Table of net spin moments per atom for crystals of four elements

Calculated here with vdW-DF-C09 in SIESTA: net spin moments per atom of 9 crystals of four elements, one row per crystal. Before these calculations, all crystal structures had been relaxed with rev-vdW-DF2. For reference, the mean atomic mass is read off the formula rather than calculated.

```
crystal     structure  net moment per atom (μB)  mean atomic mass (u)
HfMnBr2O2        Pmm2                      0.00                 70.87
Re3WTe5Se3       P3m1                      0.01                134.78
Zr2HfVS8         P3m1                      0.08                 55.70
La2AlFeO6        Pmmm                      0.25                 45.66
MnNiP2S6           C2                      0.30                 36.79
VSiSnC            R3m                      0.36                 52.44
AlFeAs2O6        Pmm2                      0.50                 32.87
AlFeBi2O6        Pmm2                      0.50                 59.68
Ti2AlFeO6        Pmm2                      0.55                 27.46
```

Crystals with a larger net spin moment per atom tend to have a lower mean atomic mass, though not in every case. Compared with La2AlFeO6, AlFeBi2O6 has a larger net spin moment per atom, 0.50 μB against 0.25 μB, and nevertheless a higher mean atomic mass, 59.68 u against 45.66 u.

Looking down the net spin moment per atom column, the values run from 0.00 μB for HfMnBr2O2 to 0.55 μB for Ti2AlFeO6. Averaged over the 4 crystals that contain iron, the net spin moment per atom is 0.45 μB. The remaining crystals average 0.15 μB.